## Summary of band gaps for crystals that contain arsenic

For 9 crystals that contain arsenic, the band gaps were calculated with PBEsol0, using the unnamed code. The results are given in the table below. The calculations were performed on crystal structures previously relaxed with PBE. The mean atomic mass column follows from the chemical formula and does not depend on the calculations.

| crystal | structure | band gap (eV) | mean atomic mass (u) |
|---|---|---|---|
| InAs | zinc blende | 0.6 | 95 |
| Cs3Rb2Ca2As3 | Imm2 | 1.2 | 87 |
| In5As3P2 | Imm2 | 0.9 | 86 |
| Rb5Ca2As3 | I4/mmm | 1.0 | 73 |
| GaAs | zinc blende | 1.5 | 72 |
| Al3Ga2Sb2As3 | R3m | 1.1 | 69 |
| AlAs | zinc blende | 2.7 | 51 |
| Al4GaAs4P | R3m | 2.5 | 51 |
| BAs | zinc blende | 2.5 | 43 |

In most cases, a higher mean atomic mass goes together with a smaller band gap. Comparing Cs3Rb2Ca2As3 with Rb5Ca2As3 shows an exception. The mean atomic mass of Cs3Rb2Ca2As3 is higher (87 u against 73 u), while its band gap is larger (1.2 eV against 1.0 eV). The series BAs 2.5 eV, AlAs 2.7 eV, GaAs 1.5 eV, InAs 0.6 eV replaces one element by the next one down its group. The band gap does not change in a single direction along it.